**Log entry: minimum direct gaps of crystals that contain nitrogen**

Calculated values, PBE0 in VASP: minimum direct gaps for 15 crystals that contain nitrogen, one row per crystal. All geometries come from an earlier relaxation with r2SCAN. Unlike the other columns, the mean atomic mass is not computed but read off the formula.

| crystal | structure | mean atomic mass (u) | minimum direct gap (eV) |
|---|---|---|---|
| NaCNO | R3m | 16.3 | 6.9 |
| AlBN2 | Pca2_1 | 16.5 | 6.8 |
| Al3BN4 | Cm | 18.5 | 5.6 |
| ScAl3N4 | Cm | 22.7 | 5.8 |
| Sc3Si2N3O4 | I-4m2 | 24.8 | 4.2 |
| Al3InN4 | Cm | 31.5 | 4.4 |
| AlBAsN | R3m | 31.7 | 2.2 |
| YScAlN3 | Amm2 | 33.8 | 2.3 |
| AlGaPN | R3m | 35.4 | 0.9 |
| Sc4InN5 | Immm | 36.5 | 2.6 |
| Sc3InN4 | P2_1/m | 38.2 | 2.7 |
| InBN2 | P3m1 | 38.4 | 2.7 |
| InAlN2 | Pca2_1 | 42.5 | 3.4 |
| YSc2InN4 | Cmmm | 43.7 | 2.5 |
| Lu2ScInN4 | I-4m2 | 70.7 | 2.5 |

The minimum direct gap of NaCNO, 6.9 eV, is the largest minimum direct gap here, while that of AlGaPN, 0.9 eV, is the smallest minimum direct gap. As a rough rule, a larger minimum direct gap comes with a lower mean atomic mass in these crystals. One exception is InAlN2: its minimum direct gap is larger than that of AlBAsN (3.4 eV against 2.2 eV), yet its mean atomic mass is higher (42.5 u against 31.7 u). InBN2 and YScAlN3 also go against the trend. InBN2 has the larger minimum direct gap of the two (2.7 eV against 2.3 eV), but its mean atomic mass is higher than that of YScAlN3 (38.4 u against 33.8 u).